We calculated electron affinity and band gap for 7 films that contain indium with PBE, using Quantum ESPRESSO, and put the results in the table below.

| crystal | crystal structure | film | electron affinity (eV) | band gap (eV) |
|---|---|---|---|---|
| Sc5InN6(010) | C2/m | 9.7 Å | 2.89 | 0.736 |
| AlGa2In3N6(10-10) | P31m | 15.2 Å | 4.56 | 0.723 |
| In3SbAs2(100) | Imm2 | 6.7 Å | 4.33 | 0.464 |
| InAlSb2(11-20) | R3m | 4.5 Å | 3.78 | 1.205 |
| InTe(100) | I4/mcm | 8.6 Å | 4.42 | 0.668 |
| ZnIn2Se4(101) | I-42m | 10.5 Å | 4.73 | 1.016 |
| In5SbAsP3(11-20) | R3m | 6.5 Å | 4.40 | 0.616 |

Sorting by electron affinity doesn't put band gap in any recognisable order here. Of all the crystals listed, InAlSb2(11-20) comes out with the largest band gap, 1.205 eV, while In3SbAs2(100) has the smallest, 0.464 eV.